Below are distance to the site's neighbours and change in volume per atom of 10 point defects in crystals that contain nitrogen, all computed with PET-OMAD-S in UPET.

```
crystal   crystal structure                                           defect  mean distance to neighbours (Å)  change in volume (%)
TiN               rock salt                       Rh-doped, cell of 32 atoms                           2.1246                   0.5
Ga3InN4                P3m1                                         16.7% Sn                           2.1406                   4.8
NbMoN2                 Pmm2                                          6.25% C                           2.1886                   0.2
HfTiCN                 P4mm                                           25% Zr                           2.2381                   0.5
AlGa2N3                Immm                                          16.7% C                           2.1026                   2.3
YInN2                 P-3m1                                          5.56% O                           2.4267                   0.2
WN                 wurtzite                        P-doped, cell of 36 atoms                           2.4875                   2.4
Zr3HfCN3               P3m1                                          16.7% O                           2.4395                   0.2
TaWN2                 P-6m2                        P-doped, cell of 36 atoms                           2.3319                   2.6
GaN                wurtzite  6.25% O, +2% biaxial strain in the (0001) plane                           2.0518                   0.2
```

- For Rh-doped TiN and Ga3InN4 with 16.7% Sn, distance to the site's neighbours is nearly equal (2.1246 Å against 2.1406 Å), while change in volume per atom differs clearly (0.5 % against 4.8 %).
- Distance to the site's neighbours and change in volume per atom are not clearly related in these data.
- The 3 crystals that contain gallium have a mean change in volume per atom of 2.4 %. The others average 0.9 %.